**Calculated elastic constant C44, lattice parameter a and Poisson's ratio for crystals of the Cu3Au type**

Using UPET 0.3.1 with PET-OMAD-S, the elastic constant C44, lattice parameter a and Poisson's ratio were calculated for 15 crystals of the Cu3Au type. The table shows the results.

| crystal | C44 (GPa) | a (Å) | Poisson's ratio |
|---|---|---|---|
| Pt3Sn | 71.64 | 4.0035 | 0.365 |
| ScIn3 | 27.99 | 4.4475 | 0.315 |
| Ni3Pb | 71.72 | 3.7540 | 0.333 |
| LiGa3 | 13.98 | 3.9885 | 0.383 |
| Ni3Ge | 111.95 | 3.5230 | 0.305 |
| Al3Rh | 53.48 | 3.8464 | 0.336 |
| YPb3 | 23.36 | 4.8086 | 0.422 |
| HfZn3 | 75.53 | 3.9874 | 0.222 |
| LiPt3 | 131.03 | 3.8241 | 0.289 |
| LaTl3 | 22.80 | 4.8056 | 0.324 |
| LaBi3 | 16.72 | 4.9622 | 0.408 |
| Ag3Hg | 45.77 | 4.1214 | 0.359 |
| LiAl3 | 42.73 | 3.9993 | 0.215 |
| Mg3Hg | 23.26 | 4.3617 | 0.366 |
| LiIn3 | 13.95 | 4.4731 | 0.340 |

In most cases, a crystal with a higher elastic constant C44 has a smaller lattice parameter a. Compare ScIn3 with LiGa3. The elastic constant C44 of ScIn3 is higher (27.99 GPa against 13.98 GPa), while its lattice parameter a is larger (4.4475 Å against 3.9885 Å). The series LiAl3 3.9993 Å, LiGa3 3.9885 Å, LiIn3 4.4731 Å replaces one element by the next in its group, yet the lattice parameter a rises at some steps and falls at others.